### Calculated ionisation energy and band gap for films with (100) faces

The table holds the ionisation energy and band gap of 9 films with (100) faces. All values are my own calculations with PBEsol, run in the unnamed code.

```
crystal,crystal structure,film,ionisation energy (eV),band gap (eV)
Ba2HfSe4(100),I4/mmm,12.8 Å,4.47,0.699
Si2Sn(100),Imma,"8.1 Å, H-capped",4.49,0.663
Mg2SiSnN4(100),I-4,11.8 Å,5.26,0.178
Rb2SiI5Br(100),I4mm,7.9 Å,5.69,0.693
Mg2CdSeS2(100),Cmc2_1,18.5 Å,6.20,2.446
MgZn4S5(100),Imm2,3.8 Å,6.21,2.962
SnSiO4(100),I-4,5.3 Å,7.72,2.534
TiO2(100),Pbcn,4.5 Å,7.89,3.115
SiO2(100),P4_12_12,5.0 Å,8.57,5.743
```

In this set the ionisation energy is lowest for Ba2HfSe4(100) (4.47 eV) and highest for SiO2(100) (8.57 eV). I see the band gap and the ionisation energy rising together in most cases: a crystal with a larger band gap usually has a higher ionisation energy. Compare Ba2HfSe4(100) with Mg2SiSnN4(100): the first has the larger band gap (0.699 eV against 0.178 eV) and still the lower ionisation energy (4.47 eV against 5.26 eV).